Films with (10-10) faces: density of states near the Fermi level and work function

The workflow computed density of states near the Fermi level and work function for 14 films with (10-10) faces. It used PBE as the method and CP2K 2026.2 as the program. The results are collected in the following table. Before these calculations, the structures had been relaxed with PBEsol.

| crystal | crystal structure | film | DOS within 0.2 eV of the Fermi level (states/eV per atom) | work function (eV) |
|---|---|---|---|---|
| Ti4Al2CN(10-10) | P-3m1 | 13.0 Å | 0.641 | 3.47 |
| Hf2TiN3(10-10) | P-3m1 | 8.1 Å | 0.444 | 4.03 |
| CoNi2Si6(10-10) | P-3m1 | 6.5 Å | 0.515 | 4.79 |
| WMoN2(10-10) | P-3m1 | 7.3 Å | 0.394 | 4.57 |
| TiNbC2(10-10) | R-3m | 4.5 Å | 0.701 | 4.15 |
| AlNi(10-10) | R-3m | 4.7 Å | 0.624 | 4.49 |
| Al2Cu(10-10) | CdI2 type | 9.8 Å | 0.356 | 4.31 |
| MnSe(10-10) | NiAs type | 6.5 Å | 0.547 | 4.74 |
| ZrHf2CN2(10-10) | P-3m1 | 11.2 Å | 0.275 | 3.71 |
| Cu3AuSn4(10-10) | P-3m1 | 7.2 Å | 0.518 | 4.24 |
| Zr2HfN3(10-10) | – | 8 Å, Hf at the surface | 0.384 | 3.62 |
| Ta2C(10-10) | CdI2 type | 8.0 Å | 0.829 | 3.71 |
| TaNbC2(10-10) | P-3m1 | 10.8 Å | 0.438 | 4.69 |
| Hf3W(10-10) | – | 11 Å, W at the surface | 1.388 | 4.80 |

The work function is largest for Hf3W(10-10) (4.80 eV) and smallest for Ti4Al2CN(10-10) (3.47 eV). In this table, the work function and the density of states near the Fermi level show no clear relation. Averaged over the 5 crystals that contain nitrogen, the work function is 3.88 eV. Averaged over the others, it is 4.44 eV.